Calculated density, minimum direct gap and effective hole mass for crystals that contain titanium

This table holds calculated density, minimum direct gap and effective hole mass for 7 crystals that contain titanium. The method was PBE, and the program was VASP. Mean atomic masses come from the formulas, not from the calculations.

| crystal | structure | density (g/cm³) | minimum direct gap (eV) | hole mass (mₑ) | mean atomic mass (u) |
|---|---|---|---|---|---|
| BaTiSi3O9 | P-6c2 | 3.54 | 3.14 | 2.232 | 29.53 |
| Ca2TiSnO6 | R3m | 4.46 | 3.09 | 1.256 | 34.27 |
| Ba3HfTi2O9 | Cmmm | 6.71 | 2.17 | 1.222 | 55.35 |
| BaSrHfTiO6 | F-43m | 6.70 | 2.41 | 1.195 | 54.73 |
| TiPbS3 | Amm2 | 4.93 | 1.07 | 0.730 | 70.25 |
| La2Ti2O7 | Fd-3m | 5.60 | 2.81 | 0.669 | 44.14 |
| ZrTi2Pb3O9 | P-3m1 | 7.89 | 2.25 | 0.516 | 63.50 |

At the ends of the density range stand BaTiSi3O9, with 3.54 g/cm³, and ZrTi2Pb3O9, with 7.89 g/cm³. As a rule, though not in every case, the crystals with a larger effective hole mass have a lower density. An exception is Ba3HfTi2O9. Its effective hole mass, 1.222 mₑ, is larger than that of TiPbS3, 0.730 mₑ, but its density, 6.71 g/cm³, is higher than the 4.93 g/cm³ of TiPbS3.

Volumes from PBE are usually slightly larger than measured ones, which makes the densities slightly too low.